**Calculated band gap and volume per atom for crystals that contain rubidium**

Here we look at 11 crystals that contain rubidium. The table shows their band gap and volume per atom. We calculated these values with LDA, using SIESTA. The mean atomic mass is not a calculated result. It follows directly from the chemical formula.

```json
[
  {"crystal": "Rb2SrSnIBr5", "structure": "Pmmm", "mean atomic mass (u)": 90.4, "band gap (eV)": 0.94, "volume per atom (Å³)": 39.03},
  {"crystal": "Cs5RbAu2Ge8", "structure": "Pm", "mean atomic mass (u)": 107.8, "band gap (eV)": 0.87, "volume per atom (Å³)": 32.81},
  {"crystal": "RbMnTe2", "structure": "I-4m2", "mean atomic mass (u)": 98.9, "band gap (eV)": 0.00, "volume per atom (Å³)": 31.38},
  {"crystal": "RbZn2AsSe", "structure": "I-4m2", "mean atomic mass (u)": 74.0, "band gap (eV)": 0.00, "volume per atom (Å³)": 27.26},
  {"crystal": "RbMn2AsSe", "structure": "I-4m2", "mean atomic mass (u)": 69.8, "band gap (eV)": 0.00, "volume per atom (Å³)": 25.55},
  {"crystal": "RbH", "structure": "rock salt", "mean atomic mass (u)": 43.2, "band gap (eV)": 2.42, "volume per atom (Å³)": 24.50},
  {"crystal": "CsRbInCuCl6", "structure": "F-43m", "mean atomic mass (u)": 60.9, "band gap (eV)": 0.00, "volume per atom (Å³)": 24.18},
  {"crystal": "RbMgHBr2", "structure": "Pmmm", "mean atomic mass (u)": 54.1, "band gap (eV)": 3.87, "volume per atom (Å³)": 23.11},
  {"crystal": "RbLiS", "structure": "P4/nmm", "mean atomic mass (u)": 41.5, "band gap (eV)": 2.97, "volume per atom (Å³)": 21.88},
  {"crystal": "RbAu5", "structure": "P6/mmm", "mean atomic mass (u)": 178.4, "band gap (eV)": 0.00, "volume per atom (Å³)": 21.01},
  {"crystal": "RbHf2AlO6", "structure": "P4/mmm", "mean atomic mass (u)": 56.5, "band gap (eV)": 2.27, "volume per atom (Å³)": 13.80}
]
```

Now compare the mean atomic mass with the band gap. Crystals with a higher mean atomic mass mostly have a smaller band gap. This is a tendency, not a strict rule. The trend has exceptions, and Rb2SrSnIBr5 and CsRbInCuCl6 are one example. Rb2SrSnIBr5 has a higher mean atomic mass than CsRbInCuCl6 (90.4 u versus 60.9 u). Still, the band gap of Rb2SrSnIBr5 is larger (0.94 eV versus 0.00 eV). Here is one more case that does not follow the tendency. It concerns Cs5RbAu2Ge8 and RbZn2AsSe. Cs5RbAu2Ge8 has a higher mean atomic mass than RbZn2AsSe (107.8 u and 74.0 u). But Cs5RbAu2Ge8 has a larger band gap (0.87 eV and 0.00 eV).

With LDA, calculated band gaps usually come out smaller than measured values.